Effective hole mass, formation energy and band gap of crystals of space group C2

This table shows the effective hole mass, formation energy and band gap of 12 crystals of space group C2. None of the values is measured: all were calculated in VASP 6.6.1 with PBE+D3(BJ).

| crystal | hole mass (mₑ) | formation energy (eV/atom) | band gap (eV) |
|---|---|---|---|
| BiSbBr6 | 2.07 | -0.9034 | 2.285 |
| As4S3O3 | 1.76 | -0.6252 | 2.081 |
| Li3Al2GaS6 | 0.57 | -1.0880 | 2.015 |
| Sb4S3O3 | 0.94 | -0.7586 | 1.480 |
| HfTiI8 | 0.61 | -1.1455 | 0.998 |
| Hg3SeS2 | 1.71 | -0.1935 | 0.880 |
| ZnHg2Se3 | 0.65 | -0.2832 | 0.713 |
| CuSbP2Se6 | 0.58 | -0.0996 | 0.676 |
| Bi4S3O3 | 0.49 | -0.7887 | 0.601 |
| SiPbI6 | 0.85 | -0.6278 | 0.560 |
| InB5Sb3N3 | 0.20 | 0.2306 | 0.438 |
| TeSe11 | 0.19 | -0.0001 | 0.340 |

The effective hole mass ranges from 0.19 mₑ for TeSe11 to 2.07 mₑ for BiSbBr6. Crystals with a larger effective hole mass tend to have a larger band gap as well. SiPbI6 and Li3Al2GaS6 are one example that goes against this tendency. SiPbI6 has the larger effective hole mass (0.85 mₑ against 0.57 mₑ), but its band gap is smaller: 0.560 eV against 2.015 eV.